Table of mean nearest-neighbour distance and density for crystals that contain arsenic

Here are mean nearest-neighbour distance and density for 10 crystals that contain arsenic. The calculations used PBE and were carried out in the unnamed plane-wave code. The mean atomic mass is derived from the formula, not from the calculations.

```
crystal        structure  mean atomic mass (u)  mean nearest-neighbour distance (Å)  density (g/cm³)
LaMn2Ir2As12        C2/m                    90                                2.448              8.2
BiAs                C2/m                   142                                2.719              8.0
In3TlCdAs4Se         R3m                   104                                2.674              5.7
Ga6SbAs3N2            Cm                    66                                2.281              5.5
Ga2InAsP2           P4mm                    65                                2.525              5.4
AlGa2InSb2As2         Cm                    84                                2.566              5.0
AlBAs2             P-4m2                    47                                2.235              4.2
Li2Zn2AsP          P-4m2                    42                                2.520              4.1
AlGaAsP             Pmm2                    51                                2.424              3.8
Al3Ga2As2P3           Cm                    46                                2.403              3.5
```

The density ranges from 3.5 g/cm³ for Al3Ga2As2P3 to 8.2 g/cm³ for LaMn2Ir2As12. The mean atomic masses mostly follow the densities. A crystal with a higher density usually has a higher mean atomic mass. LaMn2Ir2As12 and BiAs are one exception to this. The density of LaMn2Ir2As12 is higher (8.2 g/cm³ against 8.0 g/cm³). Its mean atomic mass is lower (90 u against 142 u). The 4 crystals that contain aluminium have a mean density of 4.1 g/cm³. The others have a mean of 6.2 g/cm³.